Calculated ionisation energy and electron affinity for sheets that contain sulfur

We used GPAW with LDA to calculate the ionisation energy and electron affinity of 15 sheets that contain sulfur. The table shows what came out. The structures we used were relaxed beforehand with a different method, rev-vdW-DF2.

| crystal | form | ionisation energy (eV) | electron affinity (eV) |
|---|---|---|---|
| PdS2 | single layer | 5.83 | 4.7 |
| MoS2 | 5 layers | 5.58 | 4.6 |
| HfSnS4 | single layer | 6.69 | 6.6 |
| GeSnSeS | single layer | 5.04 | 4.1 |
| SnS | 5 layers | 4.67 | 3.9 |
| W2SeS3 | 2 layers | 5.13 | 3.9 |
| Ge2SeS | 4 layers | 4.93 | 3.9 |
| PtSeS | 2 layers | 5.50 | 5.0 |
| Sn2SeS | single layer | 4.69 | 3.6 |
| CrSBr | single layer | 5.88 | 5.6 |
| WMoS4 | 2 layers | 5.66 | 4.5 |
| CrGaS2Br2 | 2 layers | 5.97 | 5.7 |
| Sn4TeSe2S | 2 layers | 4.36 | 4.0 |
| GeS | single layer | 5.20 | 3.7 |
| SnPS3 | 2 layers | 5.73 | 4.2 |

Of all the crystals in the table, HfSnS4 has the largest electron affinity (6.6 eV) and Sn2SeS the smallest (3.6 eV). Most of the time, the crystals whose electron affinity is larger are also the ones whose ionisation energy is higher. Sn4TeSe2S and GeS depart from this pattern. The electron affinity is larger for Sn4TeSe2S (4.0 eV) than for GeS (3.7 eV), yet the ionisation energy of Sn4TeSe2S, at 4.36 eV, is lower than the 5.20 eV found for GeS. For the 3 crystals in the table that contain germanium, the mean electron affinity comes to 3.9 eV. For all the others it is 4.7 eV.